# Computed band gap and mean nearest-neighbour distance across crystals of space group R3 that contain arsenic

The values below are band gap and mean nearest-neighbour distance of 11 crystals of space group R3 that contain arsenic, computed with PBEsol as implemented in the unnamed code.

```
crystal       band gap (eV)  mean nearest-neighbour distance (Å)
Li2BiAsO6               1.7                               1.9216
InNi2AsO6               0.2                               1.9260
Cu6Hg3As4S12            0.4                               2.2990
Ga7As3P4                1.2                               2.3754
Ga7As6P                 0.6                               2.4171
Al7As6P                 1.3                               2.4265
AlGa5As6                0.6                               2.4479
AlGa4InAs6              0.3                               2.4635
TaWMoAs3                0.0                               2.5535
In7As6P                 0.0                               2.6052
SrSiAs                  0.0                               2.6759
```

In the series Al7As6P 1.3 eV, Ga7As6P 0.6 eV, In7As6P 0.0 eV, one element moves down its group, and the band gap falls at each step. Crystals with a larger mean nearest-neighbour distance mostly have a smaller band gap, though not without exception. Al7As6P has a larger mean nearest-neighbour distance than InNi2AsO6 (2.4265 Å against 1.9260 Å), yet its band gap is larger: 1.3 eV against 0.2 eV. Measured band gaps are usually larger than those obtained with PBEsol.